**Maximum atomic spin moment and degree of spin polarisation near the Fermi level for crystals that contain iron**

The table below lists the maximum atomic spin moment and degree of spin polarisation near the Fermi level of 16 crystals that contain iron. All values were calculated with PBEsol in SIESTA. A different method, PBE, was used earlier to relax the crystal structures.

```
crystal,structure,max. spin moment of an atom (μB),degree of spin polarisation (%)
AlFe,CsCl type,0.8,76.5
Fe4Co3Ni,P4/mmm,2.8,70.8
FeNi3,I4/mmm,2.8,68.4
Fe2Ni3,C2/m,2.6,66.9
KFe2As2,I4/mmm,1.0,66.8
FeCo,P2_1/m,2.7,65.7
MnFeNi3Pd3,Amm2,3.8,50.3
Mn3FeGe4,R3,2.0,48.8
Fe2Si,P-3m1,2.6,41.3
Sr2FeOsO6,Fm-3m,3.7,39.4
Na2CrFeF6,C2/m,3.5,39.0
Fe2O3,R-3c,1.5,32.6
Fe3CoB2,Fmm2,2.0,19.8
Ca2FeMoBi4,P-4m2,2.7,16.8
Li2CrFeO4,I-4m2,3.7,15.3
SrFeCO2,P4/mmm,2.1,4.0
```

The largest maximum atomic spin moment belongs to MnFeNi3Pd3 (3.8 μB), and the smallest to AlFe (0.8 μB). In this table, the degree of spin polarisation near the Fermi level and the maximum atomic spin moment are not related in any clear way. Fe2Ni3 and KFe2As2 are close in degree of spin polarisation near the Fermi level, 66.9 % against 66.8 %, yet they differ clearly in maximum atomic spin moment, 2.6 μB against 1.0 μB.